### Defect formation energy, density of states near the Fermi level and outward shift of the neighbours across point defects in crystals that contain platinum

Here are 16 point defects in crystals that contain platinum with their defect formation energy, density of states near the Fermi level and outward shift of the neighbours. These values come from rev-vdW-DF2 calculations run in VASP.

| crystal | crystal structure | defect | defect formation energy (eV) | DOS within 0.4 eV of the Fermi level (states/eV per atom) | mean outward shift of neighbours (Å) |
|---|---|---|---|---|---|
| PdPtTe2 | R3m | Pt-on-Te antisite (next to 3 Pd), cell of 28 atoms | 1.83 | 0.51 | -0.309 |
| PtSnSe4 | P2/m | Pt-on-Se antisite (next to 2 Pt and 1 Sn), cell of 24 atoms | 1.03 | 0.20 | -0.207 |
| TiPtS4 | P-3m1 | Pt vacancy, cell of 23 atoms | 3.86 | 0.41 | -0.119 |
| NiPtTe2 | R3m | Ni-on-Pt antisite, +1.5% biaxial strain in the (0001) plane, cell of 28 atoms | 0.38 | 0.54 | -0.103 |
| Pt3Te2Se2S2 | P3m1 | Pt-on-Te antisite (site 2 of 2), cell of 36 atoms | 1.05 | 0.30 | -0.092 |
| TaPtSnS6 | P3m1 | Sn vacancy, cell of 35 atoms | 3.04 | 0.22 | -0.055 |
| PtSe2 | CdI2 type | Pt-on-Se antisite, +2.4% biaxial strain in the (0001) plane, cell of 27 atoms | 2.19 | 0.26 | -0.042 |
| PtSeS | P3m1 | S-on-Se antisite (site 2 of 3), cell of 36 atoms | -0.18 | 0.21 | -0.036 |
| HfPtSe4 | P-3m1 | Hf vacancy, cell of 23 atoms | 6.32 | 0.43 | -0.013 |
| Pt3TeSe4S | Cm | Te-on-Se antisite (site 4 of 4), cell of 27 atoms | 0.32 | 0.29 | 0.015 |
| CrPtSe4 | P-3m1 | Pt-on-Cr antisite, cell of 24 atoms | 0.35 | 0.32 | 0.025 |
| Pt2TeSeS2 | P3m1 | S vacancy (site 2 of 2), cell of 23 atoms | 1.89 | 0.32 | 0.033 |
| Pt3Se4S2 | P3m1 | Pt vacancy (site 3 of 3), cell of 35 atoms | 3.10 | 0.36 | 0.090 |
| PtMoTeSe3 | P3m1 | Te-on-Pt antisite, cell of 24 atoms | 0.56 | 0.44 | 0.202 |
| PtTeSe | P3m1 | Se-on-Pt antisite, cell of 27 atoms | 1.38 | 0.38 | 0.212 |
| PtSnTe4 | P2/m | Te-on-Pt antisite, cell of 24 atoms | 1.53 | 0.46 | 0.311 |

The highest defect formation energy in the table belongs to the Hf vacancy in HfPtSe4 (6.32 eV). The lowest belongs to the S-on-Se antisite in PtSeS (-0.18 eV). Density of states near the Fermi level and defect formation energy don't seem to be connected in any obvious way here.

The defect energies are for neutral defects, with atoms taken from or given to the pure elements.